### Mean nearest-neighbour distance, minimum direct gap and formation energy of crystals that contain oxygen

This memo reports mean nearest-neighbour distance, minimum direct gap and formation energy for 14 crystals that contain oxygen. All values come from PBEsol calculations in VASP 6.6.1.

```
crystal,mean nearest-neighbour distance (Å),minimum direct gap (eV),formation energy (eV/atom)
Sn2CO6 (C222),1.63,1.727,-1.13
TaAlO4 (I4_1/amd),1.78,3.905,-2.94
Li2AlGaO4 (Pc),1.84,4.042,-2.45
MgAl2O4 (Imma),1.85,4.654,-3.05
ZrAl2O5 (Cmcm),1.89,4.922,-3.20
Hf2TiGeO8 (P-4m2),1.96,1.437,-2.89
ZrHfTi2O8 (C222),1.98,2.240,-3.35
BaZrGe2O7 (Imma),1.98,2.187,-2.36
LuScAlInO6 (R3),2.00,3.586,-2.94
In6AsPO8 (P23),2.00,0.316,-1.19
LiZr2BiO6 (Pmm2),2.06,2.722,-2.65
Y2SnPbO6 (R32),2.10,1.222,-2.35
LuYIn2O6 (Imm2),2.13,2.066,-2.53
ZrHfSn2O6 (Fm-3m),2.22,1.690,-2.47
```

Crystals with a higher formation energy mostly have a smaller minimum direct gap. Li2AlGaO4 and Hf2TiGeO8 go the other way. Li2AlGaO4 has the higher formation energy, -2.45 eV/atom against -2.89 eV/atom, and still its minimum direct gap is larger, 4.042 eV against 1.437 eV. The tendency also fails for TaAlO4 relative to ZrHfTi2O8. The formation energy of TaAlO4 is higher, at -2.94 eV/atom against -3.35 eV/atom, but its minimum direct gap is larger, at 3.905 eV against 2.240 eV. For the 5 crystals that contain aluminium, the minimum direct gap averages 4.222 eV. The rest average 1.734 eV. ZrAl2O5 has the largest minimum direct gap in the table, at 4.922 eV, and In6AsPO8 the smallest, at 0.316 eV. TaAlO4 and Hf2TiGeO8 share almost the same formation energy (-2.94 eV/atom, -2.89 eV/atom) and still differ clearly in minimum direct gap (3.905 eV, 1.437 eV). The calculations say nothing about whether each of these crystals can be made. Some of them exist only on paper.